The following entries cover 7 crystals of space group C222 that contain tin. Their formation energy and lattice parameter c are calculated values, obtained with PET-MAD-S 1.6 in UPET 0.3.1.

```
crystal	formation energy (eV/atom)	c (Å)
Si4GeSn	0.0919	5.6747
CuAuSn8	0.0892	6.4525
Si2Ge3Sn	0.0544	5.7530
CuPdSn8	-0.0042	6.3591
AuPdSn8	-0.0594	6.4907
AuPtSn8	-0.0958	6.4971
Sc4GeSnTe8	-0.9814	8.4335
```

At one end of the range stands Si4GeSn, with a formation energy of 0.0919 eV/atom. At the other stands Sc4GeSnTe8, with −0.9814 eV/atom. Crystals with a higher formation energy tend to have a smaller lattice parameter c, although the relation is not strict. One exception is CuAuSn8: its formation energy of 0.0892 eV/atom is higher than the 0.0544 eV/atom of Si2Ge3Sn, but its lattice parameter c, 6.4525 Å, is larger than that of Si2Ge3Sn, 5.7530 Å.